**A table of computed mean nearest-neighbour distance and minimum direct gap for crystals that contain sulfur**

We calculated the mean nearest-neighbour distance and minimum direct gap of 13 crystals that contain sulfur with r2SCAN+D3(BJ). The runs were done in VASP 6.6.1. The table below collects the results.

| crystal | structure | mean nearest-neighbour distance (Å) | minimum direct gap (eV) |
|---|---|---|---|
| Zn2SO4 | P2/c | 1.648 | 3.7 |
| SiS2 | I-42d | 2.131 | 3.5 |
| Sb2TeS2 | I4_1md | 2.558 | 1.7 |
| W2MoSeS5 | Cm | 2.413 | 1.6 |
| GeSeS | P2/m | 2.457 | 0.4 |
| Mo4SeS7 | Cm | 2.409 | 1.5 |
| SO2 | Aea2 | 1.438 | 3.6 |
| H2SO4 | P2_12_12_1 | 1.194 | 7.2 |
| Al2SeS | P-3m1 | 2.373 | 2.7 |
| Pt2SnSe4S2 | C2 | 2.466 | 1.0 |
| W4Se7S | P3m1 | 2.510 | 1.1 |
| HfPtSe2S2 | Pm | 2.473 | 1.0 |
| W3MoS8 | R3m | 2.402 | 1.9 |

The mean nearest-neighbour distance spans from 1.194 Å for H2SO4 to 2.558 Å for Sb2TeS2. A larger minimum direct gap usually goes with a smaller mean nearest-neighbour distance in this set. The trend does not hold for Sb2TeS2 and GeSeS. Sb2TeS2 has a minimum direct gap of 1.7 eV, which is larger than the 0.4 eV of GeSeS. Its mean nearest-neighbour distance of 2.558 Å is still larger than the 2.457 Å of GeSeS.